Data brief: surface energy relative to the bulk and H2, ionisation energy and band gap of films with (010) faces that contain tin

The surface energy relative to the bulk and H2, ionisation energy and band gap of 8 films with (010) faces that contain tin were computed at the PBEsol level with VASP 6.6.1. The table below gives the results.

```
crystal        crystal structure              film  surface energy against bulk and H2 (J/m²)  ionisation energy (eV)  band gap (eV)
Si2Sn(010)                  Imm2  18.4 Å, H-capped                                      0.323                     4.4           0.41
Si5Sn(010)                  Imm2  17.8 Å, H-capped                                      0.187                     4.3           0.41
Si3Sn(010)                  Fmm2  14.4 Å, H-capped                                      0.311                     4.4           0.41
SiGe2Sn(010)                Fmm2   9.9 Å, H-capped                                      0.415                     4.5           0.53
Si7Sn(010)                  Cmm2   9.5 Å, H-capped                                      0.376                     4.4           0.54
Si3Ge2Sn(010)               Imm2   6.0 Å, H-capped                                      0.247                     4.5           1.01
SiGe4Sn(010)                Imm2   4.1 Å, H-capped                                      0.302                     4.7           1.33
Si2Ge3Sn(010)                 Cm   6.1 Å, H-capped                                      0.272                     4.7           1.34
```

Where the band gap was larger, the ionisation energy was usually higher too. Si7Sn(010) (band gap 0.54 eV, ionisation energy 4.4 eV) and SiGe2Sn(010) (band gap 0.53 eV, ionisation energy 4.5 eV) did not fit: the crystal with the larger band gap had the lower ionisation energy. The mean band gap was 1.05 eV for the 4 crystals that contain germanium and 0.44 eV for all other entries.